## Point defects in crystals that contain phosphorus: defect formation energy, maximum shift of a host atom and outward shift of the neighbours

For 11 point defects in crystals that contain phosphorus, the defect formation energy, maximum shift of a host atom and outward shift of the neighbours were calculated with r2SCAN+D4 using the unnamed plane-wave code, and the results are given below.

```
crystal	crystal structure	defect	defect formation energy (eV)	max. shift of a host atom (Å)	mean outward shift of neighbours (Å)
Ga4P3N	P-4m2	P-on-N antisite, cell of 32 atoms	-0.690	0.26	0.26
Al2GaAs2P	P3m1	As-on-Al antisite (next to 3 As and 1 P), cell of 24 atoms	2.823	0.15	0.13
Ga4In3As2P5	Cm	As-on-Ga antisite (site 2 of 4), cell of 28 atoms	2.546	0.19	0.12
NaLiAsPN4	I-4	Li vacancy, cell of 31 atoms	4.431	0.09	0.08
Al2SbP	R3m	P-on-Al antisite (next to 3 P and 1 Sb), cell of 28 atoms	2.800	0.15	0.07
Ca3Zn2Cu2P4	P-3m1	P vacancy (3-fold site), cell of 32 atoms	4.705	0.05	0.02
Ga4SbAsP2	I-4	Ga-on-As antisite, cell of 40 atoms	2.227	0.16	-0.01
AlGa3P2N2	P3m1	P vacancy (next to 3 Al and 1 Ga), +2.4% biaxial strain in the (0001) plane, cell of 31 atoms	3.151	0.15	-0.07
AlGa6P4N3	R3m	N-on-P antisite (site 2 of 4), cell of 56 atoms	-0.142	0.36	-0.27
Al4PN3	P-43m	N-on-P antisite, cell of 64 atoms	-3.629	0.27	-0.27
Cd2PCl	R3m	Cl vacancy, cell of 27 atoms	2.833	0.79	-0.58
```

The maximum shift of a host atom and the defect formation energy tend to move in opposite directions: a larger maximum shift of a host atom usually goes with a lower defect formation energy. The Cl vacancy in Cd2PCl and the Ga-on-As antisite in Ga4SbAsP2 break the pattern. The maximum shift of a host atom is 0.79 Å for the Cl vacancy in Cd2PCl and 0.16 Å for the Ga-on-As antisite in Ga4SbAsP2, yet the defect formation energy of the Cl vacancy in Cd2PCl, 2.833 eV, is higher than the 2.227 eV of the Ga-on-As antisite in Ga4SbAsP2. The highest defect formation energy belongs to the P vacancy in Ca3Zn2Cu2P4, at 4.705 eV, while the N-on-P antisite in Al4PN3 has the lowest, at -3.629 eV.